Calculations with r2SCAN in VASP 6.6.1 gave the volume per atom, density and band gap of the 13 crystals of three elements in this table. The formula alone fixes the mean atomic mass, so it is not a result of the calculations.

| crystal | structure | volume per atom (Å³) | mean atomic mass (u) | density (g/cm³) | band gap (eV) |
|---|---|---|---|---|---|
| Zr5Se3S | Cm | 21.786 | 80.6 | 6.141 | 0.000 |
| Ag2PtCl6 | Fm-3m | 22.960 | 69.3 | 5.011 | 1.657 |
| TiGeO3 | P4mm | 12.580 | 33.7 | 4.448 | 1.864 |
| CaPd2As2 | P4/mmm | 19.220 | 80.6 | 6.960 | 0.000 |
| Cs2Pd3Se4 | Fmmm | 29.625 | 100.1 | 5.611 | 1.229 |
| CaHfN2 | R-3m | 12.967 | 61.6 | 7.894 | 0.909 |
| Mn3PtC | P-4m2 | 12.545 | 74.4 | 9.845 | 0.000 |
| LiMnF3 | R-3 | 10.936 | 23.8 | 3.610 | 3.801 |
| SiGe2Pb | P-4m2 | 26.011 | 95.1 | 6.074 | 0.000 |
| AlFeO3 | R3c | 9.262 | 26.2 | 4.691 | 1.156 |
| Ca2MgTe3 | P-3m1 | 30.416 | 81.2 | 4.434 | 2.079 |
| B3AsP2 | Imm2 | 12.287 | 28.2 | 3.813 | 1.332 |
| CdSnSb2 | Amm2 | 35.221 | 118.7 | 5.595 | 0.000 |

Crystals with a higher density mostly have a smaller band gap. Compare CaHfN2 and SiGe2Pb: CaHfN2 has the higher density (7.894 g/cm³, 6.074 g/cm³), but the larger band gap (0.909 eV, 0.000 eV). Compare TiGeO3 with B3AsP2 as well. The density of TiGeO3 is higher (4.448 g/cm³ versus 3.813 g/cm³), while its band gap is larger (1.864 eV versus 1.332 eV), which is another exception.